Each row holds one of 17 crystals that contain gallium. The columns give the Young's modulus, longitudinal speed of sound and Poisson's ratio, calculated with MACE-MPA-0 in MACE 0.3.16.

| crystal | structure | Young's modulus (GPa) | longitudinal speed of sound (km/s) | Poisson's ratio |
|---|---|---|---|---|
| NaGaSiGeO6 | C2 | 136.8 | 6.4 | 0.275 |
| GaRu | CsCl type | 226.4 | 5.5 | 0.301 |
| GaAlP2 | P3m1 | 112.3 | 6.8 | 0.286 |
| Sc5GaN6 | P-6m2 | 193.6 | 8.0 | 0.293 |
| Ta12GaGe3 | Fm-3 | 209.6 | 4.3 | 0.303 |
| GaIn10Sn | C2 | 6.7 | 2.3 | 0.467 |
| Li2Ga2SiGe3O12 | P1 | 101.6 | 5.9 | 0.329 |
| Sc2AlGaN4 | I-4 | 130.6 | 7.2 | 0.342 |
| Al5Ga3Au4 | P-43m | 82.9 | 4.0 | 0.348 |
| LiGaNiCl6 | P-31c | 52.6 | 4.7 | 0.297 |
| AlGaMo6 | Pm-3 | 279.3 | 6.7 | 0.329 |
| Al4GaCuO8 | F-43m | 232.0 | 8.4 | 0.302 |
| Hf6GaPb | Pm-3 | 117.3 | 3.3 | 0.271 |
| Ga2In2Sb3As | Pm | 55.6 | 3.7 | 0.295 |
| GaIn2Sb3 | P3m1 | 50.8 | 3.6 | 0.304 |
| Ga6Sb2AsP3 | Pm | 84.5 | 4.7 | 0.273 |
| Sc2Ga5InN8 | P-42m | 154.9 | 6.2 | 0.298 |

Among these crystals, the Young's modulus is highest for AlGaMo6 (279.3 GPa). It is lowest for GaIn10Sn (6.7 GPa). In most cases, the crystal with the higher longitudinal speed of sound also has the higher Young's modulus. Some pairs break this pattern.

GaAlP2 and Ta12GaGe3 form an exception. The longitudinal speed of sound of GaAlP2 is 6.8 km/s, against 4.3 km/s for Ta12GaGe3. The Young's modulus of GaAlP2 is 112.3 GPa, which is lower than the 209.6 GPa of Ta12GaGe3. The 4 crystals that contain indium have a mean Young's modulus of 67.0 GPa. The other crystals have a mean of 150.7 GPa. GaAlP2 and AlGaMo6 agree closely in longitudinal speed of sound, with 6.8 km/s and 6.7 km/s. They differ clearly in Young's modulus, with 112.3 GPa and 279.3 GPa.